## Densities of states near the Fermi level of crystals that contain ruthenium

Here we give the densities of states near the Fermi level of 11 crystals that contain ruthenium. The values come from r2SCAN+SOC calculations in the unnamed code. Before these calculations, all structures had been relaxed with r2SCAN. The mean atomic mass comes from the formula alone, not from the calculations.

| crystal | DOS within 0.2 eV of the Fermi level (states/eV per atom) | mean atomic mass (u) |
|---|---|---|
| HfTi2RuN4 (P4mm) | 0.494 | 54 |
| Al3CuRu2 (P4/mmm) | 0.318 | 58 |
| Ti4AlRu5 (P4/mmm) | 0.245 | 72 |
| Al3Ru4Mo (I4/mmm) | 0.353 | 73 |
| NbAlRhRu (P4mm) | 0.597 | 81 |
| Nb8Ru (I4/mmm) | 0.912 | 94 |
| LuRu3C (Pm-3m) | 0.589 | 98 |
| Ru9Mo (P-6m2) | 0.823 | 101 |
| Rh2Ru5 (C2/m) | 1.019 | 102 |
| HfRuWC (P-6m2) | 0.444 | 119 |
| PtRu3 (Imm2) | 1.042 | 125 |

PtRu3 has the highest density of states near the Fermi level in the table, 1.042 states/eV per atom. Ti4AlRu5 has the lowest, 0.245 states/eV per atom. In most cases, a crystal with a higher density of states near the Fermi level also has a higher mean atomic mass. This is a tendency, not a law. HfRuWC and Nb8Ru are a counterexample. With 0.912 states/eV per atom against 0.444 states/eV per atom, Nb8Ru has the higher density of states near the Fermi level. But its mean atomic mass is lower: 94 u, against 119 u for HfRuWC.